Each row is one of 15 crystals of four elements. The columns give the Debye temperature, Poisson's ratio and mean nearest-neighbour distance. These are calculated values, obtained with PET-MAD-S 1.6 in UPET. Not all of these crystals may be possible to make. Calculations of this kind do not show this. Some exist only on paper.

| crystal | structure | elastic Debye temperature (K) | Poisson's ratio | mean nearest-neighbour distance (Å) |
|---|---|---|---|---|
| SiGeSn2O8 | C2/m | 684.11 | 0.2731 | 1.86 |
| NbVBC | P3m1 | 777.21 | 0.2200 | 1.97 |
| Al2Ga3Sb3N2 | Imm2 | 316.41 | 0.2925 | 2.16 |
| HfTiNbN3 | P3m1 | 553.24 | 0.2663 | 2.17 |
| TiTa2NbC4 | C2/m | 590.88 | 0.2243 | 2.20 |
| Nb2WCN2 | C2 | 644.42 | 0.2067 | 2.21 |
| Ga4B2Sb3P3 | P1 | 390.64 | 0.2174 | 2.22 |
| CdCu3SeS3 | Amm2 | 208.87 | 0.4101 | 2.30 |
| Ti2PdPtSi4 | Pm | 326.43 | 0.3688 | 2.46 |
| ZnHgTeS | R3m | 191.13 | 0.3304 | 2.47 |
| Mg2GeSnAs4 | I-4 | 271.44 | 0.2984 | 2.51 |
| AlGa2Sb2As | Imm2 | 284.90 | 0.2493 | 2.57 |
| CdHgTeS | P3m1 | 152.45 | 0.3716 | 2.64 |
| Rb2K2Se3S3 | Cm | 176.05 | 0.2733 | 2.67 |
| InCuPdBi | P3m1 | 178.34 | 0.3846 | 2.67 |

Crystals with a higher Poisson's ratio mostly have a lower Debye temperature. There are exceptions. One exception is SiGeSn2O8. It has a higher Poisson's ratio than Ga4B2Sb3P3 (0.2731 against 0.2174), but its Debye temperature is higher (684.11 K against 390.64 K). Ti2PdPtSi4 and Rb2K2Se3S3 are another exception. Ti2PdPtSi4 has the higher Poisson's ratio (0.3688 against 0.2733), but its Debye temperature is higher: 326.43 K against 176.05 K. Of the crystals listed, 3 contain carbon. On average their Poisson's ratio is 0.2170. The other crystals average 0.3113.